## Density and mean nearest-neighbour distance in crystals that contain tellurium

For 9 crystals that contain tellurium, the density and mean nearest-neighbour distance given below were calculated with SevenNet-l3i5+D3(BJ), using SevenNet. The mean atomic mass is determined by the formula and requires no calculation.

| crystal | structure | density (g/cm³) | mean nearest-neighbour distance (Å) | mean atomic mass (u) |
|---|---|---|---|---|
| MnBi2Te4 | R-3m | 7.819 | 2.9628 | 140.47 |
| Bi2Te2S | R3m | 7.768 | 2.9756 | 141.04 |
| HgTe | zinc blende | 7.752 | 2.8369 | 164.09 |
| Bi2TeS2 | R-3m | 7.179 | 2.8475 | 121.94 |
| InBiTe2S | Cm | 7.133 | 2.8872 | 122.21 |
| GaInAg2Te4 | I-4 | 5.946 | 2.6960 | 113.84 |
| Sb2TeSe4 | C2/m | 5.175 | 2.7149 | 98.14 |
| Na3SbTe4 | I-43m | 4.953 | 2.9428 | 87.64 |
| Mg3BeTe4 | P-43m | 4.075 | 2.5926 | 74.04 |

The table shows a tendency for the mean atomic mass to rise with the density. MnBi2Te4 departs from this tendency: its density is higher than that of HgTe (7.819 g/cm³ against 7.752 g/cm³), yet its mean atomic mass is lower (140.47 u against 164.09 u). Mean atomic mass in u, divided by volume per atom in Å³ and multiplied by 1.6605, gives the density in g/cm³. For the 4 crystals that contain bismuth, the density averages 7.475 g/cm³. The remaining crystals average 5.580 g/cm³.